Exercise: formation energy and band gap for a set of crystals that contain lithium

The values in the table were not taken from experiment but calculated with PBE+D3(BJ) in VASP: they gave the formation energy and band gap of 13 crystals that contain lithium. The column for mean atomic mass did not come from the calculations. It was worked out from the formula.

| crystal | formation energy (eV/atom) | band gap (eV) | mean atomic mass (u) |
|---|---|---|---|
| LiAuO (Fddd) | −0.9653 | 0.52 | 73.3 |
| Li2AuBi (F-43m) | −0.4731 | 0.00 | 105.0 |
| LiInI4 (R-3m) | −0.8574 | 0.00 | 104.9 |
| Li2TeO3 (Cmm2) | −1.6348 | 2.29 | 31.6 |
| LiVBrN (P-6m2) | −0.6669 | 0.00 | 37.9 |
| LiBiBr4 (R-3m) | −0.9325 | 0.00 | 89.3 |
| LiMgBi (P4/nmm) | −0.4133 | 0.00 | 80.1 |
| LiBiSO (P4/nmm) | −1.2513 | 1.59 | 66.0 |
| LiLaO2 (P4/mmm) | −2.8225 | 0.97 | 44.5 |
| Li2PH2Cl (Pm) | −0.6738 | 0.00 | 13.7 |
| LiInP2O6 (C2) | −1.8779 | 1.93 | 28.0 |
| LiPNF (R3m) | −1.2378 | 1.16 | 17.7 |
| LiTa2O5 (Pmmn) | −2.6086 | 0.00 | 56.1 |

On the whole, the formation energy was lower where the band gap was larger. One exception was LiAuO. Its band gap of 0.52 eV was larger than the 0.00 eV of LiTa2O5, but its formation energy of −0.9653 eV/atom was higher than the −2.6086 eV/atom of LiTa2O5. The comparison of Li2TeO3 and LiLaO2 gave a further exception. For Li2TeO3 the band gap came out larger, at 2.29 eV against 0.97 eV, and the formation energy came out higher, at −1.6348 eV/atom against −2.8225 eV/atom.